## Point defects in crystals that contain niobium: distance to the site's neighbours and change in volume per atom

The table below lists the distance to the site's neighbours and change in volume per atom of 7 point defects in crystals that contain niobium. I calculated all values with PET-OMat-S in UPET.

| crystal | crystal structure | defect | mean distance to neighbours (Å) | change in volume (%) |
|---|---|---|---|---|
| NbAs2 | C2/m | 8.33% Si | 2.65 | −0.51 |
| Nb2Cr2CN | P4mm | Al-doped, cell of 24 atoms | 2.05 | 0.89 |
| Ta3Nb | Fm-3m | Ti-doped, cell of 32 atoms | 2.87 | −0.19 |
| TiNbB4 | P6/mmm | Cl-doped, cell of 24 atoms | 2.21 | 7.64 |
| TaNbC2 | R-3m | W-doped, cell of 32 atoms | 2.22 | −0.43 |
| Ta3Nb5N8 | P3m1 | 12.5% C | 2.24 | 0.66 |
| NbC | rock salt | 12.5% N | 2.32 | −0.12 |

No crystal in the table has a change in volume per atom above that of Cl-doped TiNbB4 (7.64 %) or below that of NbAs2 with 8.33% Si (−0.51 %). As a rule, where the distance to the site's neighbours is larger, the change in volume per atom is smaller. Compare NbC with 12.5% N with W-doped TaNbC2: with distance to the site's neighbours values of 2.32 Å and 2.22 Å, the distance to the site's neighbours of NbC with 12.5% N is larger. Its change in volume per atom, however, is larger, at −0.12 % against −0.43 %. A similar distance to the site's neighbours does not guarantee a similar change in volume per atom. For Cl-doped TiNbB4 I get 2.21 Å and 7.64 %, for Ta3Nb5N8 with 12.5% C 2.24 Å and 0.66 %.